**Crystals that contain silicon: calculated band gaps**

This table collects calculated band gaps for 14 crystals that contain silicon, obtained with HSEsol in VASP. Before these calculations, the structures were relaxed with HSE06. The mean atomic mass is fixed by the formula of each crystal.

| crystal | mean atomic mass (u) | band gap (eV) |
|---|---|---|
| CdCuAgSiTe4 (I-4) | 103 | 1.1 |
| Nb4Co4SiGe3 (P-43m) | 71 | 1.6 |
| Nb2Co2SiGe (P-4m2) | 67 | 1.6 |
| Nb4Co4Si3Ge (P-43m) | 64 | 1.6 |
| ZnSiAs2 (I-42d) | 61 | 1.7 |
| NbCoSi (half-Heusler) | 60 | 1.6 |
| FeSi (P2_13) | 42 | 1.4 |
| Cu2SiS3 (Cmc2_1) | 42 | 2.5 |
| GeSiC2 (P3m1) | 31 | 2.5 |
| ZnSiN2 (Pna2_1) | 30 | 4.8 |
| Si3GeC2 (Cmc2_1) | 30 | 1.8 |
| GeSiO3 (cubic perovskite) | 30 | 3.4 |
| SiO2 (P4_12_12) | 20 | 7.4 |
| SiO2 (rutile) | 20 | 7.7 |

Among these crystals, the band gap is largest for SiO2 (rutile) (7.7 eV) and smallest for CdCuAgSiTe4 (1.1 eV). As a tendency, the band gap and the mean atomic mass move in opposite directions. Compared with FeSi, Nb4Co4SiGe3 goes against the tendency. Its band gap is larger (1.6 eV against 1.4 eV), but its mean atomic mass is higher (71 u against 42 u).